The table below lists the basal-plane product of resistivity and mean free path and volume per atom of 11 crystals of space group I4/mmm that contain carbon, as calculated with r2SCAN in the unnamed code.

| crystal | basal-plane product of resistivity and mean free path (×10⁻¹⁶ Ω m²) | volume per atom (Å³) |
|---|---|---|
| Ti2MoCN2 | 5.6 | 9.8 |
| Nb2VCN2 | 4.7 | 10.4 |
| HfTi2CN2 | 8.8 | 10.6 |
| TiTa2C3 | 8.8 | 10.8 |
| Nb3CN2 | 4.9 | 11.0 |
| ZrNb2CN2 | 5.9 | 11.4 |
| Sc2PC2 | 17.9 | 12.7 |
| Li2YB2C | 13.6 | 12.9 |
| YAg2B2C | 14.7 | 13.7 |
| Sc2GaC2 | 14.4 | 13.7 |
| LaC2 | 15.0 | 17.1 |

The data indicate that basal-plane product of resistivity and mean free path and volume per atom tend to increase together. A larger basal-plane product of resistivity and mean free path is mostly accompanied by a larger volume per atom. One exception is Sc2PC2, compared with Sc2GaC2. Although the basal-plane product of resistivity and mean free path of Sc2PC2 is larger (17.9 ×10⁻¹⁶ Ω m² against 14.4 ×10⁻¹⁶ Ω m²), its volume per atom (12.7 Å³) is smaller than that of Sc2GaC2 (13.7 Å³).

A mean volume per atom of 10.6 Å³ is obtained for the 5 crystals that contain nitrogen, against 13.5 Å³ for all others. At 17.1 Å³, the volume per atom of LaC2 is the largest in this set. That of Ti2MoCN2, at 9.8 Å³, is the smallest.